Table of lattice parameter b, volume per atom and density, crystals of space group Pmmm

This table holds lattice parameter b, volume per atom and density for 7 crystals of space group Pmmm, all calculated in UPET 0.3.1 at the PET-OMAD-S+D3(BJ) level.

```
crystal,b (Å),volume per atom (Å³),density (g/cm³)
ZrHfGe2O8,6.55,10.987,6.84
HfTi3O8,6.53,10.697,5.82
HfTiSi2O8,6.29,9.583,5.93
SrHfTiPbO6,5.59,12.624,8.12
KAlAgF5,5.44,14.394,3.88
HfSn3O8,5.05,10.713,8.56
Mg3ZnO4,4.19,9.240,4.54
```

KAlAgF5 has the largest volume per atom, 14.394 Å³. Mg3ZnO4 has the smallest, 9.240 Å³. Within these crystals, lattice parameter b says little about volume per atom.